### Reading a table of films with (11-20) faces: density of states near the Fermi level and work function

Here 18 films with (11-20) faces are set out with their density of states near the Fermi level and work function. None of these figures is measured: each was computed with r2SCAN in the unnamed code.

| crystal | crystal structure | film | DOS within 0.2 eV of the Fermi level (states/eV per atom) | work function (eV) |
|---|---|---|---|---|
| NbMoN2(11-20) | P-6m2 | 7.2 Å | 0.495 | 4.31 |
| ZrHfC2(11-20) | P-6m2 | 8.3 Å | 0.370 | 3.53 |
| Sc2BiP(11-20) | P6_3/mmc | 7.6 Å | 0.187 | 4.11 |
| ThAl2(11-20) | P6/mmm | 8.8 Å | 0.760 | 4.13 |
| Ta2BP(11-20) | R-3m | 5.0 Å | 0.535 | 4.53 |
| TiMo3C2N2(11-20) | P-3m1 | 4.3 Å | 0.592 | 3.86 |
| W2SiGe(11-20) | P-6m2 | 7.8 Å | 0.639 | 4.64 |
| LiOsO3(11-20) | R-3c | 5.1 Å | 0.578 | 5.10 |
| HfB2(11-20) | P6/mmm | 9.4 Å | 0.435 | 4.30 |
| SrPdP(11-20) | P6_3/mmc | 8.2 Å | 0.622 | 3.52 |
| Zr3TaW2C6(11-20) | – | 9 Å, Ta at the surface | 0.456 | 3.65 |
| CoNi2PdSi6Ge2(11-20) | – | 8 Å, Pd at the surface | 0.182 | 4.74 |
| TiTaAlC(11-20) | P-3m1 | 4.6 Å | 0.575 | 3.82 |
| CaLa2Lu3(11-20) | – | 11 Å, Ca at the surface | 1.378 | 2.78 |
| Al3Ag(11-20) | P-6m2 | 10.1 Å | 0.402 | 4.17 |
| LaAlSi2(11-20) | P-3m1 | 8.3 Å | 0.369 | 3.47 |
| AuPd2Te6(11-20) | P-31m | 14.2 Å | 0.331 | 4.63 |
| TiB2(11-20) | P6/mmm | 7.5 Å | 0.407 | 4.65 |

Knowing the work function of a crystal in this table tells us little about its density of states near the Fermi level. Although Sc2BiP(11-20) and ThAl2(11-20) share practically the same work function (4.11 eV, 4.13 eV), their densities of states near the Fermi level of 0.187 states/eV per atom and 0.760 states/eV per atom are clearly apart.